Overview of longitudinal speed of sound, Poisson's ratio and shear modulus in crystals that contain tungsten

Below are the longitudinal speed of sound, Poisson's ratio and shear modulus of 12 crystals that contain tungsten. All values come from PET-OMat-S calculations run in UPET.

```
crystal       structure  longitudinal speed of sound (km/s)  Poisson's ratio  shear modulus (GPa)
HfWSi              P3m1                               4.254           0.3522                 49.6
TiTaW2Si4          Pmm2                               5.206           0.3452                 61.8
HfVW2Si4           Pmm2                               5.213           0.3386                 63.7
Lu2WMoO8           Immm                               5.899           0.3108                 77.0
Nb2PtIrW2Mo2         P1                               5.102           0.3303                 95.1
AlRhRuW            P4mm                               5.744           0.2830                120.5
W3Mo2N5           P-6m2                               6.331           0.3354                130.2
TiW3Si8            Immm                               6.829           0.2052                143.4
TiWCN              P2/m                               6.724           0.2855                144.9
RhIrW2             Pmma                               5.210           0.2821                150.6
ZrWN2             P-3m1                               6.984           0.2261                194.2
HfV2WN4            P3m1                               7.358           0.2191                212.7
```

Across the table, HfWSi is at the top end of the Poisson's ratio range with 0.3522, and TiW3Si8 is at the bottom end with 0.2052. There is an inverse tendency: where the shear modulus is higher, the Poisson's ratio is usually lower. W3Mo2N5 is an exception to this: its shear modulus is higher than that of Lu2WMoO8 (130.2 GPa against 77.0 GPa), yet its Poisson's ratio is higher (0.3354 against 0.3108). For TiW3Si8 and TiWCN, the shear modulus hardly differs (143.4 GPa against 144.9 GPa), whereas the Poisson's ratio differs markedly (0.2052 against 0.2855).